Table entries give the band gap, electron affinity and ionisation energy for 9 films that contain silicon. These values come from PBE calculations carried out in ABINIT 10.8.3.

```
crystal         crystal structure                    film  band gap (eV)  electron affinity (eV)  ionisation energy (eV)
Si2Ge(010)                   Imm2        11.8 Å, H-capped           0.98                     3.6                   4.587
Si5Sn(11-20)                 P3m1         8.0 Å, H-capped           1.20                     3.5                   4.712
SiSe2(110)                  I-42d                  10.6 Å           1.94                     4.2                   6.158
SiC(110)              zinc blende        10.8 Å, H-capped           1.82                     3.3                   5.074
LiCuSi4N6(110)                  –  9 Å, Cu at the surface           2.53                     2.7                   5.256
SiGeO4(100)                  Cmmm                   9.2 Å           2.35                     5.4                   7.777
TiSiO4(010)                Pmn2_1                   9.0 Å           2.91                     4.7                   7.586
SiGe(110)             zinc blende         7.9 Å, H-capped           1.27                     3.4                   4.625
SiO2(110)                   I-42d                   7.1 Å           3.57                     4.5                   8.114
```

The band gap ranges from 0.98 eV for Si2Ge(010) to 3.57 eV for SiO2(110). Where the ionisation energy is higher, the band gap is mostly larger too. The tendency does not hold for Si5Sn(11-20) and SiGe(110). Of the two, Si5Sn(11-20) has the higher ionisation energy, at 4.712 eV compared with 4.625 eV. Its band gap, however, is smaller: 1.20 eV compared with 1.27 eV. The 3 crystals that contain oxygen have a mean band gap of 2.94 eV. For the others, the mean is 1.62 eV.